Elastic constant C33, formation energy and elastic constant C12 for crystals that contain aluminium

Covered here: 12 crystals that contain aluminium, each with its elastic constant C33, formation energy and elastic constant C12 as calculated by MACE-MPA-0 in MACE 0.3.16.

```
crystal,C33 (GPa),formation energy (eV/atom),C12 (GPa)
MnAl9HgMo (P-6m2),39.31,-0.0221,76.24
AlInSbP (P-4m2),84.39,-0.2187,28.90
Al5NiCuPt2 (P3m1),148.82,-0.5057,96.98
AlGa3In4N8 (P-4),173.34,-0.3241,105.26
SrAl2PbO6 (P4/mmm),209.78,-2.3729,108.00
Ti2AlGaO6 (R3),219.56,-2.6978,175.14
TiAl3Pt2 (P-3m1),251.55,-0.5792,108.78
YAlN2 (P-6m2),255.19,-1.1167,127.45
Al2CuRh (P4mm),265.25,-0.5015,133.82
ScAlO3 (R-3c),287.55,-3.3241,391.45
MgAl3GaCuO8 (R3m),330.06,-2.5638,113.92
AlCo2Ni (P-6m2),357.83,-0.0697,126.94
```

Across the table, elastic constant C33 mostly increases along with elastic constant C12, so a higher elastic constant C12 tends to mean a higher elastic constant C33. Ti2AlGaO6 and MgAl3GaCuO8 run against this tendency: Ti2AlGaO6 has the higher elastic constant C12 of the two (175.14 GPa against 113.92 GPa), yet its elastic constant C33 is lower (219.56 GPa against 330.06 GPa). The comparison of Al2CuRh with AlCo2Ni runs against the tendency too: elastic constant C12 is 133.82 GPa for Al2CuRh and 126.94 GPa for AlCo2Ni, so Al2CuRh has the higher elastic constant C12, but elastic constant C33 is 265.25 GPa for Al2CuRh and 357.83 GPa for AlCo2Ni, which makes it lower for Al2CuRh. Among all entries, AlCo2Ni shows the highest elastic constant C33 (357.83 GPa) and MnAl9HgMo the lowest (39.31 GPa).